## Computed maximum atomic spin moment and gap between filled and empty levels of selected point defects in crystals that contain sodium

For 10 point defects in crystals that contain sodium, the maximum atomic spin moment and gap between filled and empty levels given below were obtained from r2SCAN calculations performed in the unnamed code. Geometries were taken from a prior relaxation with PBE.

```
crystal,crystal structure,defect,max. spin moment of an atom (μB),gap between filled and empty levels (eV)
Na4Li2MnCl8,I4/mmm,"Na-on-Li antisite, cell of 30 atoms",4.5,3.665
NaCo5O3F5,Cm,"O vacancy (site 3 of 3), cell of 27 atoms",2.5,0.000
Na2FeO4,Cmcm,"O vacancy (4-fold site), cell of 27 atoms",1.5,0.762
Na6MgO4,P6_3mc,"N-doped, cell of 44 atoms",0.7,1.117
NaLaSeO,R3m,"As-doped, cell of 52 atoms",0.4,0.000
Ba2NaCu2AgO4,P-1,"Ag-on-Ba antisite, cell of 30 atoms",0.2,0.000
NaSb3F10,P6_3,"Pb-doped, cell of 28 atoms",0.1,1.039
NaTi2BiO6,C2/m,"F-doped, cell of 30 atoms",0.1,0.677
RbNaH2O2,Pm,"P-doped, +1% biaxial strain in the (001) plane, cell of 36 atoms",0.1,0.982
NaLiNbSbO6,R3,"Ti-doped, cell of 40 atoms",0.1,0.000
```

Within the present data, the maximum atomic spin moment gives no clear indication of the gap between filled and empty levels.